# Calculated values for films with (100) faces, work function and surface energy

For 16 films with (100) faces we calculated the work function and surface energy with PBE, using VASP. The results are collected in the table below.

```
crystal         crystal structure    film  work function (eV)  surface energy (J/m²)
NbGa3(100)                 I4/mmm   3.8 Å                 3.9                  1.535
Cu6Pt(100)                   C2/m   4.3 Å                 4.7                  1.380
ScVSi2(100)                Pmn2_1   7.2 Å                 3.9                  1.688
Fe3C(100)                    Pnma   7.5 Å                 4.1                  2.948
Al4RuMo(100)                 Cmmm   4.5 Å                 4.4                  1.611
CaCo2P2(100)               I4/mmm   3.9 Å                 4.5                  1.318
TiMo5(100)                   P2/m   5.5 Å                 3.8                  3.136
MoSO(100)                    Cmmm  13.8 Å                 4.9                  0.377
KMnP(100)                  P4/nmm   9.5 Å                 2.9                  0.645
TaMo(100)                    Cmmm   6.5 Å                 3.9                  3.301
Al2Cu(100)                 I4/mcm   9.1 Å                 4.1                  1.316
ScNbB2(100)                Pmn2_1   9.5 Å                 3.5                  2.491
NbCr3C4(100)                 C2/m   9.6 Å                 4.0                  2.351
ZrHfO4(100)                  Cmmm   3.5 Å                 5.8                  1.944
BaAgRhAs2(100)              I-4m2   8.9 Å                 3.9                  0.416
Ta3B2(100)                 P4/mbm   6.2 Å                 4.2                  3.298
```

There is no clear connection here between surface energy and work function. Of the crystals listed, TaMo(100) has the highest surface energy (3.301 J/m²) and MoSO(100) has the lowest surface energy (0.377 J/m²).